# Crystals of four elements: densities of states at the Fermi level

This brief covers 6 crystals of four elements. The densities of states at the Fermi level in the table come from my r2SCAN+rVV10 calculations in VASP. Before these calculations, all structures were relaxed with rVV10. I took the mean atomic mass from the formula, not from the calculations.

```
crystal     mean atomic mass (u)  DOS at the Fermi level (states/eV per atom)
NbWTe2S2                      99                                        0.794
ReWTe2S2                     115                                        0.602
ScGaGe2Te5                   100                                        0.391
ZrWTe2S2                      99                                        0.315
VWTe2S2                       92                                        0.123
ScInGe2Te5                   105                                        0.100
```

The density of states at the Fermi level is highest for NbWTe2S2 and lowest for ScInGe2Te5, at 0.794 states/eV per atom and 0.100 states/eV per atom respectively. There is no evident trend connecting the mean atomic mass with the density of states at the Fermi level in these data.